## Energy of the first bright exciton, exciton binding energy and refractive index at 589 nm with excitons computed for crystals that contain oxygen

The following table gives calculated values of energy of the first bright exciton, exciton binding energy and refractive index at 589 nm with excitons for 14 crystals that contain oxygen. All calculations used HSE06+BSE and were run in VASP. The crystal structures were relaxed beforehand with r2SCAN.

| crystal | structure | first bright exciton (eV) | binding energy of the lowest direct exciton (eV) | refractive index at 589 nm, with excitons |
|---|---|---|---|---|
| YAgO2 | R-3m | 3.858 | 0.60 | 2.4 |
| KIO3 | P6_3 | 3.269 | 3.24 | 1.7 |
| VAlO4 | Cmcm | 3.414 | 1.28 | 2.1 |
| NbAlO4 | P2/c | 4.288 | 0.71 | 2.3 |
| SrCaTi2O6 | R3 | 4.357 | 1.07 | 2.2 |
| ZrSiO4 | I4_1/amd | 5.810 | 0.90 | 2.0 |
| Sr2NbInO6 | Fm-3m | 4.775 | 1.02 | 2.2 |
| CaWO4 | I4_1/a | 4.562 | 1.44 | 2.0 |
| MgTiO3 | R3c | 4.457 | 0.91 | 2.3 |
| NbInO4 | C2/m | 4.567 | 1.04 | 2.2 |
| SrGa2Ge2O8 | P-3 | 4.298 | 0.75 | 1.8 |
| Ba3TaNbO8 | R3m | 5.069 | 1.17 | 2.0 |
| YNbO4 | I4_1/a | 4.897 | 0.95 | 2.2 |
| VGaO4 | Cmcm | 3.702 | 1.13 | 2.1 |

The energy of the first bright exciton and the exciton binding energy show no clear relation in this table. The energy of the first bright exciton is highest for ZrSiO4 and lowest for KIO3, at 5.810 eV and 3.269 eV respectively.